A table of distance to the site's neighbours and change in volume per atom for point defects in crystals that contain silicon

The 9 point defects in crystals that contain silicon in the following table are characterised by their distance to the site's neighbours and change in volume per atom, each value being the result of a calculation with PBEsol in VASP 6.6.1.

```
crystal    crystal structure                                             defect  mean distance to neighbours (Å)  change in volume (%)
TiSi                    Pnma                                           6.25% Hf                           2.6614                   1.1
V5SiB2                I4/mcm                                             10% Nb                           2.5638                   3.4
Si3Ge2Sn                P3m1                         As-doped, cell of 24 atoms                           2.4970                   0.2
Si3C                    P3m1                                            8.33% N                           2.0230                   0.1
Si11Ge                 P-4m2                                            9.09% B                           2.1117                  -7.1
Ti2SiGe                 Cmmm                                             25% Nb                           2.8126                   2.4
Co4Si3Ge                  R3                         Fe-doped, cell of 32 atoms                           2.5357                   0.1
CoSi                      R3  6.25% Fe, +1.6% biaxial strain in the (111) plane                           2.5258                   0.0
ZrHfSi2O8              I-4m2                                             25% Sb                           1.9869                   4.5
```

As far as this set of crystals is concerned, the distance to the site's neighbours gives no clear indication of the change in volume per atom. Averaged over the 4 crystals that contain germanium, the change in volume per atom comes to -1.1 %, compared with 1.8 % for the remainder. Of the crystals listed, ZrHfSi2O8 with 25% Sb has the largest change in volume per atom, 4.5 %, and Si11Ge with 9.09% B the smallest, at -7.1 %.